MACE 0.3.16 calculations with MACE-MPA-0 provided the distance to the site's neighbours and change in volume per atom of the 12 point defects in crystals that contain silicon in the table.

```
crystal   crystal structure                                                               defect  mean distance to neighbours (Å)  change in volume (%)
Si2GeO6                  C2                                                              16.7% H                            1.997                  23.5
Si3Ge7C6                 Cm                                                              16.7% P                            2.365                   7.0
Ni2SiO4              spinel                                           Se-doped, cell of 28 atoms                            2.171                   6.8
CoMoSi         half-Heusler                                                               25% Ru                            2.508                   3.7
ThTc2Si2             I4/mmm  Sn-doped, +1.6% biaxial strain in the (001) plane, cell of 25 atoms                            2.687                   3.6
CoNiSi2              Pmc2_1                                           Sn-doped, cell of 32 atoms                            2.555                   2.5
Si4Ge                   R3m                                           Mg-doped, cell of 30 atoms                            2.580                   2.2
HfSi3O8                C2/m                                                              6.25% N                            1.772                   1.0
HfTiSiC                  Pm                                           Ga-doped, cell of 32 atoms                            2.619                   0.5
Fe2SiGe               P-6m2                                           As-doped, cell of 36 atoms                            2.399                   0.4
TiSiN2O                P2_1                                                             16.7% Sc                            2.056                   0.4
SnSiO4                 Cmmm                                           In-doped, cell of 48 atoms                            2.120                   0.3
```

The change in volume per atom ranges from 0.3 % for In-doped SnSiO4 to 23.5 % for Si2GeO6 with 16.7% H. No clear relation between the change in volume per atom and the distance to the site's neighbours is apparent in the table. The 4 crystals that contain germanium have a mean change in volume per atom of 8.3 %, the others a mean of 2.4 %.